### Band gap, mean nearest-neighbour distance and formation energy of crystals that contain scandium

Below are 13 crystals that contain scandium with their band gap, mean nearest-neighbour distance and formation energy. The values come from calculations with PBEsol, run in VASP.

```
crystal    structure  band gap (eV)  mean nearest-neighbour distance (Å)  formation energy (eV/atom)
Sc4C3N         Pm-3m          0.000                                2.298                     −0.6429
ScAlSe3     P6_3/mmc          0.000                                2.541                     −1.1111
La2ScTaO7       Cmmm          2.684                                2.131                     −3.2540
ScTi2TlS6       Pmm2          0.191                                2.402                     −1.1904
Sc2GeTe4        R-3m          0.000                                2.797                     −0.2844
ScNbMnCo        P4mm          0.000                                2.604                     −0.1812
La2Sc2Si3      P-6m2          0.000                                2.677                     −0.3239
Sc2GaN3        P-6m2          0.804                                2.081                     −1.3599
ScAuF4          R-3m          0.419                                2.155                     −2.5459
KNa2ScF6       Fm-3m          5.176                                2.272                     −3.0892
Sc2BiP          R-3m          0.000                                2.710                     −1.1177
Sc2V2NiAg     P4/mmm          0.000                                2.696                     −0.0020
YSc5GaN7          Cm          0.207                                2.187                     −1.7292
```

The mean nearest-neighbour distance is largest for Sc2GeTe4 (2.797 Å) and smallest for Sc2GaN3 (2.081 Å). Crystals with a larger mean nearest-neighbour distance mostly have a smaller band gap. One exception is KNa2ScF6. It has a larger mean nearest-neighbour distance than Sc2GaN3 (2.272 Å against 2.081 Å), but a larger band gap (5.176 eV against 0.804 eV). The mean nearest-neighbour distance of La2ScTaO7 is 2.131 Å, that of ScAuF4 is 2.155 Å. These are almost equal. The band gap, however, is 2.684 eV for La2ScTaO7 and 0.419 eV for ScAuF4.